The table below lists the minimum direct gap, density and volume per atom of 8 crystals that contain beryllium, all calculated with PBE in Quantum ESPRESSO.

```
crystal       structure  minimum direct gap (eV)  density (g/cm³)  volume per atom (Å³)
Y2BeAs2Te         P-6m2                    1.543            4.307                29.833
BeCdTeSe           Pmm2                    0.943            5.287                25.752
BeO         zinc blende                    7.489            2.978                 6.974
Be3CdS4            P3m1                    1.961            3.275                16.966
SrBeS4           P2_1/c                    1.166            2.669                23.320
BeCdHgTe3          P3m1                    0.341            6.117                31.890
Be2TlBO3F2          R32                    4.867            4.467                13.185
BeCd2HgSe4           Pm                    0.436            5.907                26.366
```

On the whole, the minimum direct gap runs against the volume per atom, with crystals of larger volume per atom mostly showing a smaller minimum direct gap. A counterexample is provided by Y2BeAs2Te, whose volume per atom of 29.833 Å³ is larger than the 25.752 Å³ of BeCdTeSe, while its minimum direct gap of 1.543 eV is larger than that of BeCdTeSe, which is 0.943 eV. Separating the table into the 3 crystals that contain tellurium and the rest gives mean values of the volume per atom of 29.158 Å³ and 17.362 Å³ respectively.

Whether all of these crystals can be made is not something calculations of this kind can show, and some exist only on paper.